Listed below are the Poisson's ratio and longitudinal speed of sound of 19 crystals that contain magnesium. All values were calculated with PET-OMat-S in UPET.

```
crystal            structure  Poisson's ratio  longitudinal speed of sound (km/s)
MgHg4Se5               I-4m2            0.340                                3.02
YMgAuPb                F-43m            0.383                                3.13
MgZnCd2Te3Se            Pmm2            0.322                                3.44
Mg2Cd2Te3Se             Pmm2            0.338                                3.47
Mg3ZnCd4Te5Se3            Pm            0.334                                3.48
Mg3Zn2Hg3Se8            Cmm2            0.328                                3.58
MgCdTeSe          I2_12_12_1            0.337                                3.58
LiMgSn          half-Heusler            0.372                                3.96
Mg3Sn2PbSe6             C2/m            0.284                                4.07
MgZnSe2               Pmc2_1            0.321                                4.33
YMg                CsCl type            0.268                                4.49
Mg5TeSe3S               Imm2            0.344                                4.54
Mg5Se4S                  R3m            0.347                                4.74
Mg3As2                 P-3m1            0.319                                4.89
MgCdCu2O4                R3m            0.397                                5.25
Li2Mg                   Cmcm            0.320                                5.44
MgCu2SiS4              I-42m            0.327                                5.84
MgNbVO6                   Cm            0.325                                5.93
Ca2MgCdO4               P3m1            0.345                                6.00
```

The longitudinal speed of sound is highest for Ca2MgCdO4 (6.00 km/s) and lowest for MgHg4Se5 (3.02 km/s). Across the table, the Poisson's ratio gives no clear indication of the longitudinal speed of sound. The mean longitudinal speed of sound is 5.73 km/s for the 3 crystals that contain oxygen and 4.12 km/s for the others.

Whether every crystal listed can be synthesized is not established by these calculations. Some are known only on paper.